In the table below are the maximum atomic spin moment and maximum gap near the Fermi level of 10 point defects in crystals that contain manganese. These values were not taken from elsewhere but calculated by us with PBE in VASP.

| crystal | crystal structure | defect | max. spin moment of an atom (μB) | max. gap near the Fermi level (eV) |
|---|---|---|---|---|
| MnP4 | P-1 | 16.7% Fe | 0.7 | 0.262 |
| CaMnO3 | Pnma | 4.17% N | 2.7 | 0.289 |
| Li2Mn3CdO8 | R-3m | Be-doped, cell of 28 atoms | 2.7 | 0.790 |
| K2MnTe2 | Ibam | 25% Sb | 4.0 | 0.321 |
| MgMnTe2 | P-4m2 | Ca-doped, cell of 32 atoms | 4.2 | 1.726 |
| Ba2MnO3 | C2/c | O interstitial, cell of 25 atoms | 4.2 | 0.345 |
| MnSe | R-3m | Fe-doped, cell of 28 atoms | 4.2 | 0.274 |
| K3Mn2Cl7 | I4/mmm | K vacancy (12-fold site), cell of 23 atoms | 4.3 | 0.945 |
| MnBr2 | – | 8.33% Li, sheet | 4.4 | 1.519 |
| Na4Li2MnCl8 | I4/mmm | far pair of Br dopants, cell of 30 atoms | 4.5 | 2.426 |

There is a general tendency for the maximum gap near the Fermi level to be larger where the maximum atomic spin moment is larger, even if not every crystal follows it. This tendency does not hold everywhere. Fe-doped MnSe has a larger maximum atomic spin moment than Be-doped Li2Mn3CdO8 (4.2 μB against 2.7 μB), yet its maximum gap near the Fermi level of 0.274 eV is smaller than the 0.790 eV of Be-doped Li2Mn3CdO8.